Density of states near the Fermi level, mean nearest-neighbour distance and net spin moment per atom for a set of films with (111) faces that contain iron

Below are 7 films with (111) faces that contain iron with their density of states near the Fermi level, mean nearest-neighbour distance and net spin moment per atom, all calculated with PBE using GPAW 26.7.0.

```
crystal,crystal structure,film,DOS within 0.2 eV of the Fermi level (states/eV per atom),mean nearest-neighbour distance (Å),net moment per atom (μB)
Fe3Pd(111),Cu3Au type,6.5 Å,1.340,2.60,2.3
Fe2Ni3(111),–,"10 Å, Fe at the surface",1.399,2.49,1.4
Fe3Si(111),Cu3Au type,4.1 Å,1.095,2.48,1.7
Fe2Ag(111),–,"7 Å, Fe at the surface",1.642,2.78,2.1
Fe3Pt(111),Cu3Au type,8.6 Å,1.206,2.62,2.2
Fe2Au(111),–,"7 Å, Fe at the surface",1.446,2.76,2.0
Fe(111),bcc,9.8 Å,1.163,2.41,2.4
```

Crystals with a larger mean nearest-neighbour distance mostly have a higher density of states near the Fermi level. An exception: Fe3Pt(111) has a larger mean nearest-neighbour distance than Fe2Ni3(111) (2.62 Å against 2.49 Å), and still its density of states near the Fermi level of 1.206 states/eV per atom is lower than that of Fe2Ni3(111), 1.399 states/eV per atom. Of these, Fe2Ag(111) has the highest density of states near the Fermi level (1.642 states/eV per atom) and Fe3Si(111) the lowest density of states near the Fermi level (1.095 states/eV per atom).